## Calculated density of states near the Fermi level, lattice parameter c and mean nearest-neighbour distance for crystals of space group Pm that contain antimony

Each row is one of 9 crystals of space group Pm that contain antimony, with its calculated density of states near the Fermi level, lattice parameter c and mean nearest-neighbour distance. The method was r2SCAN, and the program was VASP 6.6.1.

```json
[
  {"crystal": "Al3InSbN3", "DOS within 0.2 eV of the Fermi level (states/eV per atom)": 0.18, "c (Å)": 6.6032, "mean nearest-neighbour distance (Å)": 1.979},
  {"crystal": "Ga2B2Sb3As", "DOS within 0.2 eV of the Fermi level (states/eV per atom)": 0.08, "c (Å)": 6.9623, "mean nearest-neighbour distance (Å)": 2.348},
  {"crystal": "In3Ag3SnSb", "DOS within 0.2 eV of the Fermi level (states/eV per atom)": 0.36, "c (Å)": 7.4396, "mean nearest-neighbour distance (Å)": 2.831},
  {"crystal": "In3Ag3PbSb", "DOS within 0.2 eV of the Fermi level (states/eV per atom)": 0.38, "c (Å)": 7.6940, "mean nearest-neighbour distance (Å)": 2.831},
  {"crystal": "In3Ag3BiSb", "DOS within 0.2 eV of the Fermi level (states/eV per atom)": 0.41, "c (Å)": 7.7599, "mean nearest-neighbour distance (Å)": 2.839},
  {"crystal": "GaInSb2N4", "DOS within 0.2 eV of the Fermi level (states/eV per atom)": 0.06, "c (Å)": 7.8191, "mean nearest-neighbour distance (Å)": 2.003},
  {"crystal": "Sb2As2Te3Se3", "DOS within 0.2 eV of the Fermi level (states/eV per atom)": 0.12, "c (Å)": 9.5515, "mean nearest-neighbour distance (Å)": 2.678},
  {"crystal": "Bi2Sb2Te3Se3", "DOS within 0.2 eV of the Fermi level (states/eV per atom)": 0.14, "c (Å)": 9.8164, "mean nearest-neighbour distance (Å)": 2.769},
  {"crystal": "In2Ag2Au3Sb3", "DOS within 0.2 eV of the Fermi level (states/eV per atom)": 0.32, "c (Å)": 10.5031, "mean nearest-neighbour distance (Å)": 2.821}
]
```

At the top for density of states near the Fermi level stands In3Ag3BiSb, with 0.41 states/eV per atom. At the bottom stands GaInSb2N4, with 0.06 states/eV per atom. Crystals with a larger mean nearest-neighbour distance tend to have a higher density of states near the Fermi level. Ga2B2Sb3As and Al3InSbN3 go against this. Ga2B2Sb3As has the larger mean nearest-neighbour distance (2.348 Å against 1.979 Å) but the lower density of states near the Fermi level (0.08 states/eV per atom against 0.18 states/eV per atom). Split the table. The 4 crystals that contain silver average 0.37 states/eV per atom in density of states near the Fermi level, the remaining ones 0.12 states/eV per atom.

Not every crystal here is known to be makeable. Calculations of this kind cannot tell, and some exist only on paper.